Worked example: distance to the site's neighbours, change in volume per atom and density of states near the Fermi level of point defects in crystals that contain gallium

The table below lists the distance to the site's neighbours, change in volume per atom and density of states near the Fermi level of 10 point defects in crystals that contain gallium, all calculated with PBE in GPAW.

```
crystal   crystal structure                                             defect  mean distance to neighbours (Å)  change in volume (%)  DOS within 0.4 eV of the Fermi level (states/eV per atom)
BaGa4Cu3             P4/mmm                                           8.33% Co                           2.4856                  -1.1                                                      0.456
GaBi            zinc blende                                           6.25% Se                           2.6818                  -0.9                                                      0.142
Ga2Pt                I4/mmm    25% Zn, −0.8% biaxial strain in the (001) plane                           2.6128                  -0.5                                                      0.376
ZrGa2                  Cmmm                                           4.17% Zn                           2.9135                  -0.2                                                      0.381
GaAlAs2              P4/mmm                         Zn-doped, cell of 32 atoms                           2.7211                   0.1                                                      0.496
LiGa2Pd             Heusler                         Ge-doped, cell of 32 atoms                           2.6849                   0.3                                                      0.266
YGa5Co               P4/mmm                         Ca-doped, cell of 28 atoms                           2.9975                   0.4                                                      0.343
ZrGa6W                 C2/m                                           16.7% Ge                           2.8647                   1.5                                                      0.441
GaInTe2                R-3m                         Sn-doped, cell of 28 atoms                           3.1081                   1.8                                                      0.445
Ga                     Cmce  6.25% Pb, +2.4% biaxial strain in the (100) plane                           3.0063                   4.6                                                      0.282
```

The change in volume per atom and the distance to the site's neighbours tend to rise together in this table, although not without exception. Not every pair follows this. The distance to the site's neighbours of Ge-doped LiGa2Pd (2.6849 Å) is smaller than that of ZrGa2 with 4.17% Zn (2.9135 Å), even though Ge-doped LiGa2Pd has a larger change in volume per atom, 0.3 % against -0.2 %. The largest distance to the site's neighbours in this table is that of Sn-doped GaInTe2, 3.1081 Å, while the smallest is that of BaGa4Cu3 with 8.33% Co, 2.4856 Å.